In this exercise we examine 14 point defects in crystals that contain oxygen. The table reports their maximum gap near the Fermi level and maximum atomic spin moment, each calculated with HSE03 as implemented in VASP 6.6.1. It should be mentioned that the crystal structures had been relaxed with PBE before these values were calculated.

```
crystal    crystal structure                                                               defect  max. gap near the Fermi level (eV)  max. spin moment of an atom (μB)
WMoO6                   P4mm                                            V-doped, cell of 32 atoms                                 0.6                               0.1
FeH4Cl2O2               C2/m                                         Fe vacancy, cell of 35 atoms                                 1.1                               4.1
Ba2TaBiO6                R-3                                         Ta vacancy, cell of 39 atoms                                 1.5                               0.1
Mg3ZnO4               P4/mmm   P-doped, +1.6% biaxial strain in the (001) plane, cell of 32 atoms                                 1.6                               0.2
Ti3MnO8               P6_3mc                            O vacancy (site 2 of 4), cell of 23 atoms                                 1.7                               3.7
Mn3O4               I4_1/amd                                           Cd-doped, cell of 28 atoms                                 1.8                               4.5
KTaO3                 P4/mmm  Ta vacancy, −1% biaxial strain in the (001) plane, cell of 29 atoms                                 2.1                               0.7
HfSiGe2O8                 P2                           Ge vacancy (site 2 of 2), cell of 23 atoms                                 2.3                               0.7
AlInO3              P6_3/mmc                                         In vacancy, cell of 29 atoms                                 2.7                               0.3
SiO2                  rutile                                                                25% N                                 2.8                               0.6
TiO2                    Pbcn                                                             12.5% Nb                                 3.6                               0.3
Mg2GeSnO6                 R3                                           Al-doped, cell of 40 atoms                                 4.2                               0.1
SiGeO4                    Cc                                                               25% Al                                 4.8                               0.3
BPO4                     I-4                                          B vacancy, cell of 29 atoms                                 5.9                               0.5
```

For these crystals, knowing the maximum gap near the Fermi level tells us little about the maximum atomic spin moment.